## Table of effective electron mass, effective hole mass and band gap for crystals that contain gallium

GPAW 26.7.0 was used to calculate the effective electron mass, effective hole mass and band gap of 9 crystals that contain gallium with RPBE, and the results were entered in the table. Structural relaxation had been carried out earlier with a different method, PBE.

| crystal | electron mass (mₑ) | hole mass (mₑ) | band gap (eV) |
|---|---|---|---|
| Ga3In4BN8 (Pm) | 0.08 | 0.164 | 0.360 |
| GaInN2 (Cm) | 0.06 | 0.160 | 0.419 |
| Ga2In4AsP5 (Pm) | 0.05 | 0.127 | 0.458 |
| Ga3As2P (P3m1) | 0.05 | 0.110 | 0.684 |
| GaAlAs2 (R3m) | 0.06 | 0.162 | 0.776 |
| Sc2GaN3 (Immm) | 0.39 | 0.434 | 0.933 |
| GaSbSe3 (Cc) | 0.57 | 1.226 | 1.169 |
| Ga5AsP4 (Imm2) | 0.09 | 0.192 | 1.390 |
| AlGa3O6 (Cm) | 0.27 | 3.431 | 2.527 |

The crystals with the larger effective hole mass generally also had the larger effective electron mass. Compared with Sc2GaN3, AlGa3O6 had a larger effective hole mass, 3.431 mₑ against 0.434 mₑ, but a smaller effective electron mass, 0.27 mₑ against 0.39 mₑ, contrary to the tendency. A mean effective hole mass of 0.148 mₑ was found for the 4 crystals that contain arsenic, compared with 1.083 mₑ for the remainder. The effective hole mass ranged from 0.110 mₑ for Ga3As2P to 3.431 mₑ for AlGa3O6.